Minimum direct gaps of crystals that contain germanium: calculated values

We calculated the minimum direct gaps of 11 crystals that contain germanium using SCAN as implemented in VASP 6.6.1. The table below collects the values. Before these calculations, the crystal structures had been relaxed with r2SCAN+rVV10. The average atomic mass came from the formula alone, not from the calculations.

| crystal | structure | minimum direct gap (eV) | mean atomic mass (u) |
|---|---|---|---|
| GeF2 | P2_12_12_1 | 4.71 | 36.9 |
| PdGeS3 | C2/m | 1.74 | 55.0 |
| Ge4TeSe3 | Pm | 0.91 | 81.9 |
| Ge8Te3Se4S | Pm | 0.77 | 82.0 |
| GeSnTeS | R3m | 0.46 | 87.8 |
| Ge2TeSe | Pmn2_1 | 0.72 | 88.0 |
| AlGeTe3 | P-31m | 1.40 | 96.5 |
| Ge2As2Te5 | P-3m1 | 0.38 | 103.7 |
| GePbSe2 | P4mm | 0.84 | 109.4 |
| PdGeTe3 | C2/m | 0.23 | 112.4 |
| InGeSbTe4 | R3m | 0.71 | 117.1 |

At one end of the range was GeF2, with a minimum direct gap of 4.71 eV. At the other was PdGeTe3, with 0.23 eV. Crystals with a larger minimum direct gap mostly had a lower mean atomic mass. One exception was GePbSe2 compared with GeSnTeS. Its minimum direct gap was larger, at 0.84 eV versus 0.46 eV, but its mean atomic mass, at 109.4 u, was higher than the 87.8 u of GeSnTeS.